# The outward shift of the neighbours, maximum shift of a host atom and defect formation energy of point defects in crystals that contain oxygen

For this report I calculated the outward shift of the neighbours, maximum shift of a host atom and defect formation energy of 15 point defects in crystals that contain oxygen with PBE, using VASP 6.6.1, and the results are collected in the table.

```
crystal    crystal structure                                               defect  mean outward shift of neighbours (Å)  max. shift of a host atom (Å)  defect formation energy (eV)
CaLaAlO4                I4mm                         Ca vacancy, cell of 34 atoms                                  0.14                          0.224                          8.02
SrRuO3                  Cmcm                         Sr vacancy, cell of 29 atoms                                  0.08                          0.207                          4.98
KNaNbSbO6              F-43m                  Na-on-Nb antisite, cell of 40 atoms                                  0.11                          0.315                         11.88
ZnCdGe2O6                 R3                  Cd-on-Zn antisite, cell of 40 atoms                                  0.12                          0.117                          0.64
SrTiO3                I4/mcm                         Sr vacancy, cell of 29 atoms                                  0.05                          0.208                          8.38
ZrHf2TiO8               Pmm2           Hf vacancy (site 1 of 2), cell of 23 atoms                                  0.16                          0.288                         17.70
Cu2O                   Pn-3m                         Cu vacancy, cell of 47 atoms                                 −0.05                          0.053                         −0.23
TiIrO4                 I-4m2                  Ti-on-Ir antisite, cell of 30 atoms                                 −0.03                          0.078                         −7.81
ZnGaTlO4                 R3m           O vacancy (next to 1 Ga), cell of 27 atoms                                  0.26                          0.469                          2.38
TiSiO4                  Pnc2  O vacancy (next to 1 Si and 2 Ti), cell of 23 atoms                                 −0.03                          0.081                          5.46
AlInCdO4                 R3m            O vacancy (site 2 of 4), cell of 27 atoms                                  0.26                          0.261                          3.97
MgAl2O4               spinel                          O vacancy, cell of 27 atoms                                 −0.05                          0.184                          6.61
Sr2TiSnO6               C2/m                         Sr vacancy, cell of 29 atoms                                  0.08                          0.247                          8.55
LiTa2AgO6                 R3           Ta vacancy (site 2 of 2), cell of 39 atoms                                  0.16                          1.190                         13.02
Al2O3                    R-3           Al vacancy (site 1 of 3), cell of 39 atoms                                  0.14                          0.150                         11.88
```

As far as I can see, the maximum shift of a host atom tends to be larger where the outward shift of the neighbours is larger, with some exceptions. For the Cd-on-Zn antisite in ZnCdGe2O6 and the Sr vacancy in SrTiO3, the relation is reversed. The outward shift of the neighbours of the Cd-on-Zn antisite in ZnCdGe2O6 is larger (0.12 Å against 0.05 Å), but its maximum shift of a host atom is smaller (0.117 Å against 0.208 Å). All defects I considered are neutral. Their energies refer to atoms exchanged with the pure elements.